The table below lists the density and elastic constant C13 of 11 crystals that contain carbon, all of which I calculated with r2SCAN in the unnamed plane-wave code.

| crystal | structure | density (g/cm³) | C13 (GPa) |
|---|---|---|---|
| TiNb2CN2 | P-6m2 | 7.1 | 107.45 |
| TaC | P-62m | 13.2 | 199.49 |
| Nb2W2C3 | I4/mmm | 11.7 | 133.18 |
| Ti2Mo2CN | I-4m2 | 6.9 | 136.47 |
| NbMo2CN2 | P-6m2 | 8.6 | 173.97 |
| TiAl2Mo3C2 | P3m1 | 6.5 | 130.82 |
| Zr2TaC2N | P-3m1 | 9.2 | 168.93 |
| TiSiC2 | R3m | 3.5 | 99.05 |
| Zr2HfCN2 | P-3m1 | 9.0 | 145.93 |
| Nb3CN2 | I4/mmm | 8.0 | 109.04 |
| Y2C | R-3m | 4.5 | 22.69 |

A higher density mostly goes with a higher elastic constant C13 in this table. The tendency does not hold for Nb2W2C3 and NbMo2CN2: with 11.7 g/cm³ the density of Nb2W2C3 is higher than the 8.6 g/cm³ of NbMo2CN2, while the elastic constant C13 of Nb2W2C3, 133.18 GPa, is lower than that of NbMo2CN2, 173.97 GPa. Another case that does not fit is TiNb2CN2 compared with TiAl2Mo3C2. With 7.1 g/cm³ against 6.5 g/cm³, TiNb2CN2 has the higher density, and still its elastic constant C13 of 107.45 GPa is lower than the 130.82 GPa I obtain for TiAl2Mo3C2.